**Crystals that contain molybdenum, calculated densities of states near the Fermi level**

Below are densities of states near the Fermi level of 15 crystals that contain molybdenum. We calculated them with SIESTA at the AM05 level. We did not relax the structures again here. They had already been relaxed with r2SCAN. Note on the mass column: these values come from the formulas, not from the calculations.

```
crystal   structure  mean atomic mass (u)  DOS within 0.2 eV of the Fermi level (states/eV per atom)
W7Mo           C2/m                172.85                                                       0.48
TaW3Mo2        Amm2                154.06                                                       0.43
WMo              R3                139.90                                                       0.49
Pd5Mo         P-62m                104.68                                                       0.99
Rh5Mo         P-62m                101.75                                                       1.14
HfW2MoN4      P-3m1                 87.27                                                       0.35
MoAs           Pnma                 85.44                                                       0.60
WMoN2          Imm2                 76.95                                                       0.44
Zr2MoN     P6_3/mmc                 73.10                                                       1.04
RuMoN         I-4m2                 70.34                                                       0.81
Ni4Mo          I4/m                 66.14                                                       1.03
Mo3B2        P4/mbm                 61.89                                                       0.50
WMoS6          P4mm                 59.02                                                       0.26
Nb2MoCN2       P3m1                 53.63                                                       0.50
TiAl6Mo        Cmmm                 38.21                                                       0.26
```

The table shows no clear link between mean atomic mass and density of states near the Fermi level.